Below are calculated values of the maximum shift of a host atom, maximum atomic spin moment and outward shift of the neighbours for 9 point defects in crystals that contain bismuth. The method is PBEsol, and the program is VASP 6.6.1.

```json
[
  {"crystal": "AlFeBi2O6", "crystal structure": "R3", "defect": "Al-on-Bi antisite (site 2 of 2), cell of 40 atoms", "max. shift of a host atom (Å)": 0.464, "max. spin moment of an atom (μB)": 3.94, "mean outward shift of neighbours (Å)": -0.28},
  {"crystal": "BiFeO3", "crystal structure": "R3c", "defect": "Fe-on-Bi antisite, cell of 30 atoms", "max. shift of a host atom (Å)": 0.408, "max. spin moment of an atom (μB)": 3.84, "mean outward shift of neighbours (Å)": -0.22},
  {"crystal": "Si3Bi4O12", "crystal structure": "I-43d", "defect": "Si-on-Bi antisite, cell of 38 atoms", "max. shift of a host atom (Å)": 0.208, "max. spin moment of an atom (μB)": 0.32, "mean outward shift of neighbours (Å)": -0.14},
  {"crystal": "Li2BiSbO6", "crystal structure": "R3", "defect": "Li-on-Bi antisite, cell of 40 atoms", "max. shift of a host atom (Å)": 0.433, "max. spin moment of an atom (μB)": 0.48, "mean outward shift of neighbours (Å)": -0.06},
  {"crystal": "AlNi6Bi", "crystal structure": "P4/mmm", "defect": "Al vacancy, cell of 31 atoms", "max. shift of a host atom (Å)": 0.097, "max. spin moment of an atom (μB)": 0.29, "mean outward shift of neighbours (Å)": -0.05},
  {"crystal": "Ba2BiSbCl2O4", "crystal structure": "Amm2", "defect": "Cl vacancy (4-fold site), cell of 29 atoms", "max. shift of a host atom (Å)": 0.081, "max. spin moment of an atom (μB)": 0.05, "mean outward shift of neighbours (Å)": 0.01},
  {"crystal": "NaBiS2", "crystal structure": "R-3m", "defect": "Na-on-Bi antisite, cell of 28 atoms", "max. shift of a host atom (Å)": 0.113, "max. spin moment of an atom (μB)": 0.00, "mean outward shift of neighbours (Å)": 0.08},
  {"crystal": "Al4Bi2O9", "crystal structure": "Pbam", "defect": "Al vacancy (4-fold site), cell of 29 atoms", "max. shift of a host atom (Å)": 1.008, "max. spin moment of an atom (μB)": 0.55, "mean outward shift of neighbours (Å)": 0.20},
  {"crystal": "BiVO4", "crystal structure": "I4_1/a", "defect": "V vacancy, cell of 23 atoms", "max. shift of a host atom (Å)": 0.705, "max. spin moment of an atom (μB)": 0.15, "mean outward shift of neighbours (Å)": 0.56}
]
```

As a tendency, the outward shift of the neighbours is smaller in crystals whose maximum atomic spin moment is larger. This does not hold for every pair. The Al vacancy in Al4Bi2O9 and the Al vacancy in AlNi6Bi go against this tendency. The maximum atomic spin moment of the Al vacancy in Al4Bi2O9 is larger, 0.55 μB against 0.29 μB. Yet its outward shift of the neighbours is larger, 0.20 Å against −0.05 Å. The outward shift of the neighbours ranges from −0.28 Å for the Al-on-Bi antisite in AlFeBi2O6 to 0.56 Å for the V vacancy in BiVO4.